**Computed lattice thermal conductivity at 300 K and shear modulus of selected crystals that contain arsenic**

The table below lists the lattice thermal conductivity at 300 K and shear modulus of 8 crystals that contain arsenic, calculated with PET-MAD-S 1.6 in UPET. The mean atomic mass is determined by the formula and does not depend on the calculations.

| crystal | structure | lattice thermal conductivity at 300 K (W/(m K)) | shear modulus (GPa) | mean atomic mass (u) |
|---|---|---|---|---|
| Mg2AsN3 | Cmc2_1 | 39.3 | 77.4 | 28 |
| Ga3SbAsP | P3m1 | 21.1 | 38.5 | 73 |
| Ga4SbAs3 | P-43m | 25.8 | 38.1 | 78 |
| Al3SbAsP | P3m1 | 31.4 | 36.0 | 51 |
| Ga3Sb2As | Imm2 | 22.1 | 33.5 | 88 |
| AlIn5As2P4 | P3m1 | 13.7 | 29.2 | 73 |
| In7Sb2As4P | R3m | 9.7 | 23.7 | 98 |
| K4ZnAs2 | R-3m | 1.1 | 9.2 | 53 |

If the crystals are compared in pairs, the one with the higher lattice thermal conductivity at 300 K usually also has the higher shear modulus. Al3SbAsP and Ga3SbAsP go against this tendency. The lattice thermal conductivity at 300 K is higher for Al3SbAsP (31.4 W/(m K)) than for Ga3SbAsP (21.1 W/(m K)), whereas the shear modulus of Al3SbAsP, 36.0 GPa, is lower than that of Ga3SbAsP, 38.5 GPa.